Computed density and mean nearest-neighbour distance of crystals of space group P4mm

Calculations with PBEsol in VASP give the density and mean nearest-neighbour distance of 17 crystals of space group P4mm. The table collects the results. The mean atomic mass is not a result of the calculations. It follows directly from the formula.

```
crystal,density (g/cm³),mean nearest-neighbour distance (Å),mean atomic mass (u)
AlNiCuPt,11.417,2.49,86.1
NiIrRuGe,13.585,2.55,106.2
Mg2ZnCuS4,3.930,2.46,38.2
Na2Au2TeSe,7.862,2.90,107.7
CrMoO6,3.769,1.71,30.5
NiPd,10.903,2.52,82.6
CdFeNiPb,11.039,2.73,108.5
LuYAu2Bi4,12.436,3.08,186.7
LiSnH3,2.392,2.02,25.7
Na2Mn2CS,3.107,2.32,33.3
HfTiRu2O8,8.131,2.09,46.4
KTi2PC,2.747,2.31,35.6
CoCu2Sn,9.412,2.52,76.2
CoAsO3,5.870,1.88,36.4
CoAu2Sn,14.412,2.72,142.9
HfV2WN2,11.852,2.09,82.0
MnNi3Pt4,16.015,2.57,126.4
```

Among these crystals, the mean nearest-neighbour distance of LuYAu2Bi4 is largest, namely 3.08 Å. That of CrMoO6 is smallest, namely 1.71 Å. The mean atomic mass and the mean nearest-neighbour distance tend to rise together. Where the mean atomic mass is higher, the mean nearest-neighbour distance is mostly larger too. Compare HfV2WN2 and Mg2ZnCuS4. The mean atomic mass of HfV2WN2 is higher, at 82.0 u against 38.2 u. Yet its mean nearest-neighbour distance is smaller: 2.09 Å against 2.46 Å.